## Crystals that contain aluminium: calculated mean nearest-neighbour distance and formation energy

The table lists the mean nearest-neighbour distance and formation energy of 8 crystals that contain aluminium, calculated with r2SCAN in VASP.

```json
[
  {"crystal": "GaAl3N4", "structure": "Pmm2", "mean nearest-neighbour distance (Å)": 1.8948, "formation energy (eV/atom)": -1.267},
  {"crystal": "Al5Cu2Ru3", "structure": "P2/m", "mean nearest-neighbour distance (Å)": 2.5466, "formation energy (eV/atom)": -0.638},
  {"crystal": "AlSe", "structure": "rock salt", "mean nearest-neighbour distance (Å)": 2.7164, "formation energy (eV/atom)": -0.445},
  {"crystal": "Al3In5Sb5P3", "structure": "Pm", "mean nearest-neighbour distance (Å)": 2.5758, "formation energy (eV/atom)": -0.275},
  {"crystal": "AlGa2Sb3", "structure": "P3m1", "mean nearest-neighbour distance (Å)": 2.6602, "formation energy (eV/atom)": -0.238},
  {"crystal": "InAlSb2", "structure": "P3m1", "mean nearest-neighbour distance (Å)": 2.7190, "formation energy (eV/atom)": -0.227},
  {"crystal": "Zn3Al", "structure": "Cu3Au type", "mean nearest-neighbour distance (Å)": 2.7615, "formation energy (eV/atom)": 0.042},
  {"crystal": "AlInAu2Sb4", "structure": "P222", "mean nearest-neighbour distance (Å)": 2.8258, "formation energy (eV/atom)": 0.074}
]
```

Among these crystals, the mean nearest-neighbour distance is largest for AlInAu2Sb4 (2.8258 Å) and smallest for GaAl3N4 (1.8948 Å). Most crystals with a larger mean nearest-neighbour distance also show a higher formation energy. AlSe has a larger mean nearest-neighbour distance than Al3In5Sb5P3, 2.7164 Å against 2.5758 Å. Its formation energy is nevertheless lower, −0.445 eV/atom against −0.275 eV/atom.